For 15 crystals of three elements, the longitudinal speed of sound, density and bulk modulus were calculated with MACE-MPA-0 using MACE 0.3.16. The results are tabulated below.

```
crystal      structure  longitudinal speed of sound (km/s)  density (g/cm³)  bulk modulus (GPa)
FeMoB2          Pmc2_1                                 7.4             7.76              251.72
NaSbO3          P4/mbm                                 7.0             5.36              137.07
MgSnN2           I-42d                                 6.6             4.93              140.85
ZrCoAs    half-Heusler                                 6.4             7.50              193.47
ZrNiF6           Fm-3m                                 6.4             3.31               83.88
TiTaAl2           Cmmm                                 5.8             7.19              157.03
CrFeRh2           Pmmm                                 5.6             9.84              180.68
Ni2SiGe           Pmm2                                 5.6             7.32              156.77
AlInS3            R-3c                                 5.2             4.01               75.63
MnFeCo2           Imm2                                 5.2             8.20              143.20
Sr4SeS3          Pm-3m                                 4.8             3.80               45.71
ThGaSi           I-4m2                                 4.7             8.56              107.35
GaIn3As4         P-43m                                 4.0             5.25               54.24
CsErS4          P4/nbm                                 3.9             4.61               42.21
Sr2ZnPd2          C2/c                                 3.4             6.10               43.10
```

A higher longitudinal speed of sound tended to go with a higher bulk modulus. An exception appeared between NaSbO3 and CrFeRh2. The longitudinal speed of sound was 7.0 km/s for NaSbO3 and 5.6 km/s for CrFeRh2, but the bulk modulus was 137.07 GPa and 180.68 GPa, so the bulk modulus of NaSbO3 was lower. ZrNiF6 and MnFeCo2 did not follow the tendency either. Although ZrNiF6 had the higher longitudinal speed of sound, 6.4 km/s to 5.2 km/s, its bulk modulus of 83.88 GPa was lower than the 143.20 GPa found for MnFeCo2. Averaged over the 3 crystals that contain iron, the bulk modulus was 191.87 GPa, against 103.11 GPa for the rest. FeMoB2 had the highest bulk modulus, at 251.72 GPa, and CsErS4 the lowest, at 42.21 GPa.